**Crystals of space group P-6m2 that contain fluorine: calculated mean nearest-neighbour distance, maximum zone-centre phonon frequency without LO shift and band gap**

The table below lists the mean nearest-neighbour distance, maximum zone-centre phonon frequency without LO shift and band gap of 11 crystals of space group P-6m2 that contain fluorine, calculated at the PBEsol level with VASP.

| crystal | mean nearest-neighbour distance (Å) | max. phonon at Γ, no LO shift (cm⁻¹) | band gap (eV) |
|---|---|---|---|
| KCaCO3F | 1.77 | 1462 | 4.385 |
| CsCdCO3F | 1.84 | 1450 | 1.400 |
| NaCdCO3F | 1.73 | 1441 | 2.093 |
| RbSrCO3F | 1.85 | 1434 | 4.216 |
| KSrCO3F | 1.83 | 1430 | 4.158 |
| KSrSiO3F | 1.96 | 1110 | 2.918 |
| MgZnNF | 2.03 | 431 | 0.000 |
| MgZnPF | 2.27 | 377 | 0.181 |
| Mg2ScSe3F | 2.55 | 346 | 1.500 |
| MgZnAsF | 2.34 | 321 | 0.000 |
| LaMg2Te3F | 2.80 | 282 | 1.394 |

Replacing one element by its heavier group neighbour does not change the band gap in a consistent direction along the series MgZnNF 0.000 eV, MgZnPF 0.181 eV, MgZnAsF 0.000 eV. Across the table, the maximum zone-centre phonon frequency without LO shift generally follows the band gap: where the band gap is larger, the maximum zone-centre phonon frequency without LO shift is usually higher too. For KSrCO3F and CsCdCO3F the tendency does not hold. With 4.158 eV, the band gap of KSrCO3F is larger than the 1.400 eV of CsCdCO3F, yet its maximum zone-centre phonon frequency without LO shift, 1430 cm⁻¹, is lower than 1450 cm⁻¹. A further exception concerns LaMg2Te3F and MgZnNF: although LaMg2Te3F has the larger band gap (1.394 eV against 0.000 eV), its maximum zone-centre phonon frequency without LO shift of 282 cm⁻¹ is lower than the 431 cm⁻¹ found for MgZnNF.